This table holds calculated values for 11 crystals of four elements. It gives their minimum direct gap, Debye temperature and volume per atom. PBE in VASP was used.

```
crystal             minimum direct gap (eV)  elastic Debye temperature (K)  volume per atom (Å³)
AlGaSbP (R3m)                         0.293                          337.9                25.474
Zn2Cd3TeSe4 (Cm)                      0.579                          201.3                28.358
Al2GaInP4 (P-4m2)                     1.650                          418.9                22.129
Ca6AsPCl6 (P4/mmm)                    1.826                          358.3                27.126
ScAlCu2O4 (C2/m)                      1.954                          515.7                11.703
AlCuNCl (P3m1)                        1.972                          430.1                14.219
CdMoSnO6 (P312)                       2.113                          342.8                13.314
AlAuC2N4 (C2/m)                       2.748                          413.8                12.290
YGaH2O4 (Pm)                          3.267                          460.4                 9.974
BaSrZr2O6 (Pmm2)                      3.510                          507.8                14.894
CsLiMoO4 (F-43m)                      4.539                          230.2                22.092
```

The largest value of the Debye temperature is 515.7 K, for ScAlCu2O4. The smallest is 201.3 K, for Zn2Cd3TeSe4. Crystals with a larger volume per atom mostly have a lower Debye temperature. Compare Al2GaInP4 and CdMoSnO6. Al2GaInP4 has a larger volume per atom, 22.129 Å³ against 13.314 Å³. Yet its Debye temperature is higher, 418.9 K against 342.8 K. Ca6AsPCl6 and CsLiMoO4 are another exception. Ca6AsPCl6 has the larger volume per atom (27.126 Å³ against 22.092 Å³), but its Debye temperature is higher: 358.3 K against 230.2 K. Compare Al2GaInP4 (volume per atom 22.129 Å³) with CsLiMoO4 (volume per atom 22.092 Å³). The volume per atom is nearly the same. The Debye temperature is not: 418.9 K against 230.2 K.

Measured volumes are usually a little smaller than those from PBE. So PBE densities are slightly too low.